### Calculated band gap and ionisation energy for films with (001) faces

Each row holds one of 14 films with (001) faces, with its band gap and ionisation energy as calculated by r2SCAN in VASP 6.6.1.

```
crystal	crystal structure	film	band gap (eV)	ionisation energy (eV)
AlSiP3(001)	Pnma	9.1 Å	0.45	5.36
YSc2N3(001)	Cmcm	7.0 Å	0.77	3.41
Sc2AlN3(001)	C2/m	17.7 Å	1.01	3.66
NaSb(001)	P2_1/c	5.5 Å	1.46	3.68
CdO(001)	P4_2/mnm	3.6 Å	1.57	6.13
SiGeO4(001)	P-42_1m	16.7 Å	1.62	6.63
TaNO(001)	C2/m	12.8 Å	2.06	6.28
Si3Ge2(001)	C2/m	5.4 Å, H-capped	2.43	5.44
MgSe(001)	rock salt	5.4 Å	3.07	5.82
TiO2(001)	P2_1/c	7.5 Å	3.30	8.04
MgHf2O5(001)	Cmcm	5.2 Å	3.83	5.69
YNbO4(001)	P2/c	10.5 Å	3.94	7.49
MgO(001)	rock salt	10.5 Å	4.30	5.45
NaF(001)	rock salt	11.4 Å	6.66	7.19
```

The band gap and the ionisation energy tend to rise together: a larger band gap usually comes with a higher ionisation energy. MgO(001) breaks the pattern relative to SiGeO4(001). Its band gap is larger (4.30 eV against 1.62 eV), while its ionisation energy is lower (5.45 eV against 6.63 eV). The tendency likewise fails for Si3Ge2(001) and CdO(001). With 2.43 eV, the band gap of Si3Ge2(001) is larger than the 1.57 eV of CdO(001), while the ionisation energy of Si3Ge2(001) is lower, at 5.44 eV against 6.13 eV.